For 11 crystals that contain zirconium, the table gives the mean nearest-neighbour distance, formation energy and density. These are calculated values, obtained with WC in SIESTA.

```
crystal             mean nearest-neighbour distance (Å)  formation energy (eV/atom)  density (g/cm³)
Ba2ZrS4 (I4/mmm)                                  2.661                     -2.1380              4.3
ZrSi (NiAs type)                                  2.732                     -0.5265              4.9
ZrTiSi2 (Pmmm)                                    2.698                     -0.5911              5.1
Sr2ZrSnO6 (P4/mmm)                                2.214                     -2.9643              5.8
Ba2ZrTiO6 (Fm-3m)                                 2.174                     -3.4631              6.2
ZrTiPd2Si4 (Pm)                                   2.483                     -0.5647              6.3
Sr2ZrHfO6 (P4/mmm)                                2.227                     -3.4973              6.4
ZrHfO4 (I-4m2)                                    2.061                     -3.6046              6.6
ZrHfPd2Si4 (Pm)                                   2.511                     -0.5578              7.7
ZrTiMo4N6 (P3m1)                                  2.165                     -1.1286              8.2
Zr2HfPb3O9 (Cmmm)                                 2.208                     -2.5989              8.8
```

- By and large, the mean nearest-neighbour distance and the formation energy rise together here: where the mean nearest-neighbour distance is larger, the formation energy is usually higher too.
- The trend does not hold for Sr2ZrHfO6 compared with ZrTiMo4N6. Although Sr2ZrHfO6 has the larger mean nearest-neighbour distance, 2.227 Å against 2.165 Å, its formation energy of -3.4973 eV/atom is lower than the -1.1286 eV/atom of ZrTiMo4N6.
- Ba2ZrS4 is another exception. Its mean nearest-neighbour distance is larger than that of ZrTiPd2Si4 (2.661 Å against 2.483 Å), yet its formation energy, at -2.1380 eV/atom, is lower than the -0.5647 eV/atom of ZrTiPd2Si4.